# Results for crystals that contain oxygen: calculated minimum direct gaps

Listed below are the minimum direct gaps of 10 crystals that contain oxygen, as obtained from calculations at the G0W0@PBEsol level with VASP 6.6.1. All structures were first relaxed using r2SCAN, and the present calculations were performed on these relaxed structures. The mean atomic mass requires no calculation of the kind reported here, since it is fixed by the chemical formula.

<table>
<tr><th>crystal</th><th>minimum direct gap (eV)</th><th>mean atomic mass (u)</th></tr>
<tr><td>LiCoO2 (R-3m)</td><td>1.848</td><td>24.47</td></tr>
<tr><td>MgHfIn2O6 (P-3m1)</td><td>2.812</td><td>52.84</td></tr>
<tr><td>K2TaNbO6 (Fm-3m)</td><td>3.015</td><td>44.80</td></tr>
<tr><td>LaAlO3 (Imma)</td><td>5.242</td><td>42.78</td></tr>
<tr><td>SnSiO4 (Pc)</td><td>5.282</td><td>35.13</td></tr>
<tr><td>RbO3F (R3m)</td><td>5.500</td><td>30.49</td></tr>
<tr><td>SiGeO4 (Cmmm)</td><td>5.727</td><td>27.45</td></tr>
<tr><td>Si3GeO8 (C2/m)</td><td>6.773</td><td>23.74</td></tr>
<tr><td>KNO3 (R3m)</td><td>7.051</td><td>20.22</td></tr>
<tr><td>TiSi2O6 (C2)</td><td>7.369</td><td>22.23</td></tr>
</table>

The data suggest an inverse tendency: where the minimum direct gap is larger, the mean atomic mass is usually lower. An exception is LaAlO3. Its minimum direct gap (5.242 eV) is larger than that of LiCoO2 (1.848 eV), yet its mean atomic mass, 42.78 u, is higher than the 24.47 u of LiCoO2. Of the crystals in the table, 4 contain silicon. Their minimum direct gap averages 6.288 eV, against 4.245 eV for the others. Of all entries, TiSi2O6 has the largest minimum direct gap and LiCoO2 the smallest minimum direct gap, at 7.369 eV and 1.848 eV respectively.